## The c-axis Drude plasma energy and bulk modulus of crystals that contain vanadium

Listed below are the c-axis Drude plasma energy and bulk modulus of 11 crystals that contain vanadium, each of them calculated at the PBEsol level with GPAW 26.7.0.

| crystal | c-axis Drude plasma energy (eV) | bulk modulus (GPa) |
|---|---|---|
| V2Al (I4/mmm) | 2.2 | 158.88 |
| V2C (CdI2 type) | 2.5 | 234.95 |
| V2GeC (R3m) | 3.4 | 201.95 |
| ZrVC2 (P4/mmm) | 5.4 | 258.00 |
| TiVC2 (P4/mmm) | 5.6 | 295.27 |
| TiVB2 (P4/mmm) | 6.0 | 213.48 |
| VRuGe (P-6m2) | 6.1 | 222.31 |
| VB2 (P6/mmm) | 6.6 | 297.73 |
| Nb2V (I4/mmm) | 6.8 | 183.56 |
| NbV3 (P4/mmm) | 7.6 | 187.35 |
| V3Mo (P4/mmm) | 7.6 | 216.79 |

The 4 crystals that contain carbon have a mean c-axis Drude plasma energy of 4.2 eV, while the remaining ones have a mean of 6.1 eV. In this table, the bulk modulus and the c-axis Drude plasma energy do not appear to be related in any clear way.